We calculated the maximum atomic spin moment and gap between filled and empty levels of 11 point defects in crystals that contain indium with HSE06, using VASP 6.6.1, and collect the results in the table below. All calculations were performed on structures that had previously been relaxed with r2SCAN.

| crystal | crystal structure | defect | max. spin moment of an atom (μB) | gap between filled and empty levels (eV) |
|---|---|---|---|---|
| Ga3In2N5 | R3m | N vacancy (site 2 of 5), cell of 29 atoms | 0.08 | 0.000 |
| Sc2AlInN4 | I-4m2 | Cd-doped, cell of 32 atoms | 0.09 | 0.000 |
| ScInN2 | P3m1 | Pb-doped, cell of 36 atoms | 0.15 | 0.326 |
| ScIn3N4 | Pm | 6.25% C | 0.29 | 0.650 |
| Sr2In2O5 | Ima2 | P-doped, cell of 36 atoms | 0.37 | 1.322 |
| AlGaIn2O6 | P-6m2 | In vacancy, cell of 29 atoms | 0.38 | 0.000 |
| Ga3InN4 | P3m1 | Ga vacancy (site 3 of 3), cell of 31 atoms | 0.58 | 0.975 |
| InP | zinc blende | Ir-doped, cell of 32 atoms | 0.88 | 0.000 |
| GaInTe2 | I4/mcm | Ni-doped, cell of 32 atoms | 1.01 | 0.511 |
| TaInO4 | P2/c | Ir-doped, cell of 24 atoms | 1.16 | 1.423 |
| InAs | zinc blende | 12.5% Mn | 4.28 | 0.000 |

Within this set, the gap between filled and empty levels and the maximum atomic spin moment show no clear relation to each other. Of all entries, the maximum atomic spin moment is largest for InAs with 12.5% Mn, at 4.28 μB, and smallest for the N vacancy in Ga3In2N5, at 0.08 μB. The mean maximum atomic spin moment is 0.24 μB among the 5 crystals that contain nitrogen and 1.35 μB among the remaining ones.